Table of electron affinity, minimum direct gap and ionisation energy for films that contain oxygen

The following table contains calculated electron affinity, minimum direct gap and ionisation energy for 6 films that contain oxygen. The calculations were done with B3LYP in the unnamed plane-wave code. All calculations used structures that had previously been relaxed with PBE.

```
crystal       crystal structure    film  electron affinity (eV)  minimum direct gap (eV)  ionisation energy (eV)
V2Cd2O7(110)               C2/m  16.6 Å                    4.05                      4.4                   8.344
Zr3HfO8(010)               Immm  10.4 Å                    3.78                      4.5                   8.172
TiO2(001)                  Pnma  18.1 Å                    3.48                      4.4                   7.738
TaAlN2O(010)                 Cc   6.1 Å                    3.26                      2.6                   5.857
HfTiO4(100)                C2/m  18.3 Å                    2.80                      4.1                   6.799
CO2(001)               P4_12_12   8.5 Å                    2.74                      8.1                  10.696
```

In this set, the minimum direct gap is largest for CO2(001) and smallest for TaAlN2O(010). Crystals with a higher ionisation energy tend to have a larger minimum direct gap as well, although the trend is not without exceptions. The tendency does not hold for V2Cd2O7(110) and Zr3HfO8(010). The ionisation energy of V2Cd2O7(110) is higher (8.344 eV, against 8.172 eV for Zr3HfO8(010)). Its minimum direct gap is smaller (4.4 eV, against 4.5 eV).